The surface energy, mean nearest-neighbour distance, ionisation energy and minimum direct gap shown for these 15 films with (001) faces are calculated values, obtained with PBEsol in the unnamed code.

```
crystal,crystal structure,film,surface energy (J/m²),mean nearest-neighbour distance (Å),ionisation energy (eV),minimum direct gap (eV)
Sr3SiO(001),Pnma,10.6 Å,0.634,2.61,1.88,0.16
Sr2NF(001),Fd-3m,13.2 Å,0.513,2.54,2.56,1.04
Li2O(001),Pnma,5.8 Å,0.599,1.86,3.58,2.45
ZnSb(001),Pbca,8.1 Å,0.351,2.58,4.63,0.50
RuS2(001),Pa-3,11.2 Å,1.404,2.22,5.08,0.86
GeN2(001),Pa-3,4.7 Å,1.762,1.60,5.09,1.58
RuWO4(001),P-42_1m,11.3 Å,1.911,1.88,5.30,0.20
Na3SbSe4(001),I-43m,11.1 Å,0.248,2.69,5.72,1.22
WPbS4(001),I4_1/a,15.5 Å,0.123,2.31,6.05,0.92
LiAlO2(001),P4_12_12,11.0 Å,1.695,1.77,6.35,3.87
Al2Ga2SiO8(001),C2/m,7.5 Å,1.470,1.79,6.63,1.58
MoPbO4(001),I4_1/a,12.0 Å,0.275,1.89,6.99,2.60
HfTiO4(001),P-42_1m,6.2 Å,0.998,1.85,7.30,3.39
ZnSnO3(001),C2/m,11.8 Å,0.686,1.95,7.77,1.69
GeO2(001),P4_12_12,14.4 Å,1.544,1.73,8.07,2.11
```

Of all the crystals listed, RuWO4(001) has the highest surface energy (1.911 J/m²) and WPbS4(001) the lowest surface energy (0.123 J/m²). Sorting the table by surface energy reveals a broad trend: crystals with a higher surface energy mostly have a smaller mean nearest-neighbour distance. Sr3SiO(001) and MoPbO4(001) do not fit the pattern. The surface energy of Sr3SiO(001), 0.634 J/m², is higher than that of MoPbO4(001), 0.275 J/m², but its mean nearest-neighbour distance is larger: 2.61 Å versus 1.89 Å.